### Computed outward shift of the neighbours and maximum shift of a host atom of point defects in crystals that contain lithium

Here are the outward shift of the neighbours and maximum shift of a host atom for 6 point defects in crystals that contain lithium. All values were calculated with SevenNet-0, using SevenNet.

```
crystal      crystal structure                                      defect  mean outward shift of neighbours (Å)  max. shift of a host atom (Å)
LiBr                 rock salt         Br-on-Li antisite, cell of 54 atoms                                   0.2                           0.37
LiBiF6                     R-3                Li vacancy, cell of 31 atoms                                   0.1                           0.10
Li2SiO3                 Cmc2_1                Li vacancy, cell of 47 atoms                                   0.2                           0.27
LiTa2AgO6                   R3  Ta vacancy (site 2 of 2), cell of 39 atoms                                   0.2                           1.34
Na4Li2MnCl8             I4/mmm         Li-on-Na antisite, cell of 30 atoms                                  -0.1                           0.12
Li2MnF4                   Cmmm   F vacancy (4-fold site), cell of 27 atoms                                   0.3                           0.55
```

Looking down the columns, the crystals with the larger maximum shift of a host atom usually also have the larger outward shift of the neighbours. Compare the Ta vacancy in LiTa2AgO6 and the F vacancy in Li2MnF4: the maximum shift of a host atom is larger for the Ta vacancy in LiTa2AgO6 (1.34 Å, against 0.55 Å), but the outward shift of the neighbours is smaller (0.2 Å, against 0.3 Å). The smallest maximum shift of a host atom belongs to the Li vacancy in LiBiF6, at 0.10 Å. The largest belongs to the Ta vacancy in LiTa2AgO6, at 1.34 Å.